## Table of effective electron mass and minimum direct gap for crystals that contain oxygen

For 8 crystals that contain oxygen, the effective electron mass and minimum direct gap were calculated with PBE using Quantum ESPRESSO, and the results are collected in the following table. All structures had first been relaxed using PBEsol, and these calculations start from the relaxed geometries. The mean atomic mass is not a result of the calculations. It follows directly from the chemical formula.

| crystal | structure | mean atomic mass (u) | electron mass (mₑ) | minimum direct gap (eV) |
|---|---|---|---|---|
| Li8PbO6 | R-3 | 23.9 | 0.692 | 2.698 |
| Si2GeSnO8 | Cmm2 | 31.3 | 0.314 | 2.462 |
| MnCr2O4 | I4_1md | 31.8 | 1.131 | 1.268 |
| La2AlGaO6 | P4/mmm | 47.1 | 0.556 | 3.643 |
| Sr2HfTiO6 | P4mm | 49.8 | 0.682 | 2.745 |
| BaSrZr2O6 | Amm2 | 50.3 | 0.530 | 3.581 |
| LaYTaNbO8 | P2 | 52.5 | 2.254 | 3.797 |
| La2O3 | Ia-3 | 65.2 | 0.667 | 3.734 |

The mean atomic mass and the minimum direct gap tend to rise together: most crystals with a higher mean atomic mass also have a larger minimum direct gap. The comparison of MnCr2O4 with Li8PbO6 runs against this pattern. Although MnCr2O4 has a higher mean atomic mass (31.8 u versus 23.9 u), its minimum direct gap of 1.268 eV is smaller than that of Li8PbO6 (2.698 eV).